Calculated surface energy and band gap of films with (110) faces that contain hydrogen

Consider the 8 films with (110) faces that contain hydrogen in the table below, whose surface energy and band gap have been obtained from PBEsol calculations run in Quantum ESPRESSO 7.5.

| crystal | crystal structure | film | surface energy (J/m²) | band gap (eV) |
|---|---|---|---|---|
| Rb4HCl3(110) | P4/mmm | 12.9 Å | 0.1 | 2.99 |
| KHS(110) | P2_1/m | 9.5 Å | 0.1 | 3.20 |
| Na4H3F(110) | P4/mmm | 4.7 Å | 0.2 | 3.24 |
| RbH(110) | rock salt | 16.8 Å | 0.3 | 2.30 |
| KH(110) | rock salt | 15.9 Å | 0.3 | 2.59 |
| LaH3(110) | Fm-3m | 11.7 Å | 0.9 | 0.60 |
| TiH2(110) | fluorite | 7.7 Å | 1.9 | 0.00 |
| NiH(110) | rock salt | 9.1 Å | 2.0 | 0.00 |

The band gap and the surface energy tend to move in opposite directions: where the band gap is larger, the surface energy is usually lower. One exception is Na4H3F(110) compared with Rb4HCl3(110). Its band gap of 3.24 eV exceeds the 2.99 eV of Rb4HCl3(110), while its surface energy of 0.2 J/m² is higher than the 0.1 J/m² of Rb4HCl3(110).